**Elastic constant C44, mean nearest-neighbour distance and maximum zone-centre phonon frequency without LO shift across crystals of space group P3m1 that contain copper**

For 15 crystals of space group P3m1 that contain copper, the elastic constant C44, mean nearest-neighbour distance and maximum zone-centre phonon frequency without LO shift were calculated with EAM, using LAMMPS 22 Jul 2025. The results are collected in the table that follows.

\begin{tabular}{lrrr}
\hline
crystal & C44 (GPa) & mean nearest-neighbour distance (Å) & max. phonon at Γ, no LO shift (cm⁻¹) \\
\hline
Al6NiCuPt2 & 20.11 & 2.5449 & 343.83 \\
Co5Ni2Cu & 58.34 & 2.5018 & 313.92 \\
NiCuMo & 23.23 & 2.5997 & 217.79 \\
Co7Cu3 & 55.44 & 2.5070 & 310.04 \\
CoNi2Cu & 52.48 & 2.5015 & 302.00 \\
Ti2TaCu3 & 26.57 & 2.6870 & 268.84 \\
AlCuAg & 32.80 & 2.7158 & 260.41 \\
CoCu2Ag & 28.61 & 2.5708 & 260.39 \\
Co3Ni4Cu & 55.89 & 2.4979 & 310.03 \\
TiCuAg2 & 29.50 & 2.7657 & 249.27 \\
Al3CuAg & 5.38 & 2.6098 & 287.62 \\
Co9Cu5 & 52.63 & 2.5084 & 306.24 \\
Co10NiCu & 61.23 & 2.5013 & 317.93 \\
TiCu & 36.16 & 2.6814 & 282.03 \\
Co3Cu4Pt & 45.71 & 2.5139 & 298.51 \\
\hline
\end{tabular}

The maximum zone-centre phonon frequency without LO shift ranges from 217.79 cm⁻¹ for NiCuMo to 343.83 cm⁻¹ for Al6NiCuPt2. The table points to an inverse tendency: the mean nearest-neighbour distance mostly declines as the maximum zone-centre phonon frequency without LO shift grows. The tendency does not hold everywhere. For Al6NiCuPt2, the maximum zone-centre phonon frequency without LO shift is 343.83 cm⁻¹, above the 302.00 cm⁻¹ of CoNi2Cu, but the mean nearest-neighbour distance of Al6NiCuPt2, 2.5449 Å, is larger than that of CoNi2Cu, 2.5015 Å.